I computed the band gaps for 10 crystals that contain lutetium with PBE, using VASP 6.6.1, and collect the results in the following table. I did not relax the structures again, as this had been done beforehand with PBEsol. The mean atomic mass is not a result of my calculations. It follows directly from the formula.

<table>
<tr><th>crystal</th><th>structure</th><th>band gap (eV)</th><th>mean atomic mass (u)</th></tr>
<tr><td>LuPdGe</td><td>P6_3mc</td><td>0.0</td><td>118.0</td></tr>
<tr><td>LuGa2Pt</td><td>P4/mmm</td><td>0.0</td><td>127.4</td></tr>
<tr><td>Cs2LuAgI6</td><td>Fm-3m</td><td>2.1</td><td>131.0</td></tr>
<tr><td>LuYAl2O6</td><td>I-42m</td><td>3.8</td><td>41.4</td></tr>
<tr><td>LuAuSn</td><td>P6_3mc</td><td>0.0</td><td>163.5</td></tr>
<tr><td>LuYO3</td><td>R3c</td><td>4.6</td><td>62.4</td></tr>
<tr><td>Lu2MgS4</td><td>spinel</td><td>1.9</td><td>71.8</td></tr>
<tr><td>LuAuGe</td><td>P6_3mc</td><td>0.0</td><td>148.2</td></tr>
<tr><td>Lu2AlAs3</td><td>P-6m2</td><td>0.0</td><td>100.3</td></tr>
<tr><td>La2LuYO6</td><td>Pm</td><td>4.0</td><td>63.8</td></tr>
</table>

- Crystals with a larger band gap mostly have a lower mean atomic mass.
- One counterexample is Cs2LuAgI6 compared with Lu2AlAs3. Its band gap is larger (2.1 eV versus 0.0 eV), while its mean atomic mass is higher (131.0 u versus 100.3 u).
- Of the crystals in the table, 3 contain oxygen. Their mean band gap is 4.1 eV, against 0.6 eV for the remaining ones.

Whether all of these crystals can be made is not something these calculations show, and some exist only on paper.